Density and mean nearest-neighbour distance of crystals of three elements

Calculations with SCAN in VASP gave the density and mean nearest-neighbour distance of the 11 crystals of three elements listed here. Unlike the other columns, the mean atomic mass was obtained from the formula alone.

| crystal | structure | mean atomic mass (u) | density (g/cm³) | mean nearest-neighbour distance (Å) |
|---|---|---|---|---|
| SnSiO4 | Pmn2_1 | 35.1 | 5.931 | 1.8523 |
| MgZn3O4 | Pmm2 | 35.6 | 5.014 | 1.9642 |
| PbGeO3 | cubic perovskite | 65.6 | 9.669 | 2.0751 |
| BaNbO3 | cubic perovskite | 55.6 | 6.551 | 2.2370 |
| Ba2HfO4 | I4/mmm | 73.9 | 7.385 | 2.2493 |
| SrCaO2 | P4/mmm | 39.9 | 3.819 | 2.4339 |
| CoNiCu | I4mm | 60.4 | 9.338 | 2.4380 |
| TaNiSi2 | I4/mmm | 74.0 | 9.330 | 2.5625 |
| BiAsSe4 | Cm | 100.0 | 6.126 | 2.5675 |
| In2TeS2 | C2 | 84.3 | 5.492 | 2.6139 |
| MgZnTe2 | P3m1 | 86.2 | 4.642 | 2.6775 |

No clear relation between density and mean nearest-neighbour distance was seen in this table. Of all entries, the density of PbGeO3 was highest (9.669 g/cm³), and that of SrCaO2 was lowest (3.819 g/cm³).